### Computed band gaps in crystals that contain oxygen

We calculated the band gaps of 11 crystals that contain oxygen with optB88-vdW in VASP 6.6.1 and give the results in the table. The crystal structures were relaxed beforehand with PBEsol, a different method from the one used for these values. The mean atomic mass is read off the formula, so it does not depend on the calculations.

| crystal | mean atomic mass (u) | band gap (eV) |
|---|---|---|
| LaAl2BiO6 (R32) | 50 | 2.76 |
| TaNbO5 (C2/m) | 51 | 1.88 |
| La2CuO4 (I4/mmm) | 58 | 0.00 |
| MgCoCu2O4 (Cm) | 34 | 0.00 |
| Y2TaNbO8 (P-4m2) | 48 | 1.99 |
| Zr2SnPbO6 (P4/mmm) | 60 | 2.13 |
| Mn2CdSnO6 (P-3m1) | 44 | 0.00 |
| Mg5Zn3O8 (R3m) | 28 | 2.56 |
| Si3GeO8 (Immm) | 24 | 3.97 |
| BaNbO3 (cubic perovskite) | 56 | 0.00 |
| BaPtO3 (P6_3mc) | 76 | 2.03 |

There is no clear connection here between the band gap and the mean atomic mass.